## Maximum shift of a host atom, maximum gap near the Fermi level, outward shift of the neighbours and defect formation energy of germanium vacancies

What the table holds is the maximum shift of a host atom, maximum gap near the Fermi level, outward shift of the neighbours and defect formation energy of 10 germanium vacancies, and every value comes from a PBE calculation run in Quantum ESPRESSO 7.5.

| crystal | crystal structure | defect | max. shift of a host atom (Å) | max. gap near the Fermi level (eV) | mean outward shift of neighbours (Å) | defect formation energy (eV) |
|---|---|---|---|---|---|---|
| HfSiGe2O8 | P2 | Ge vacancy (site 2 of 2), cell of 23 atoms | 0.261 | 2.535 | 0.16 | 9.8 |
| GeO2 | I4_1/amd | Ge vacancy, cell of 29 atoms | 0.378 | 1.803 | 0.17 | 10.7 |
| Ge4TeSe2S | R3m | Ge vacancy (site 4 of 4), cell of 31 atoms | 0.459 | 0.584 | 0.10 | 0.6 |
| Si2GeN4 | P2_1/m | Ge vacancy, cell of 27 atoms | 0.147 | 2.575 | 0.09 | 8.7 |
| ZnGeO3 | R-3 | Ge vacancy, cell of 39 atoms | 0.466 | 1.703 | 0.25 | 9.8 |
| Si5Ge7N16 | P1 | Ge vacancy (site 6 of 7), cell of 27 atoms | 0.808 | 2.481 | 0.35 | 8.0 |
| HfGeO4 | Cmmm | Ge vacancy, cell of 23 atoms | 0.645 | 2.568 | 0.29 | 10.1 |
| Si3Ge3N8 | R3 | Ge vacancy, cell of 27 atoms | 0.116 | 2.038 | 0.01 | 7.8 |
| Zr3Ge3N8 | C2 | Ge vacancy (site 2 of 2), cell of 27 atoms | 1.089 | 0.958 | 0.23 | 4.5 |
| SiGe5N8 | Pm | Ge vacancy (site 2 of 5), cell of 27 atoms | 0.223 | 1.364 | 0.02 | 8.7 |

There's a trend here: go to a larger maximum shift of a host atom and the outward shift of the neighbours tends to be larger too. One exception is the Ge vacancy in Zr3Ge3N8 against the Ge vacancy in HfGeO4: the Ge vacancy in Zr3Ge3N8 has the larger maximum shift of a host atom (1.089 Å against 0.645 Å), yet its outward shift of the neighbours is smaller, 0.23 Å against 0.29 Å.

Every defect is neutral. Its energy is for atoms exchanged with the pure elements.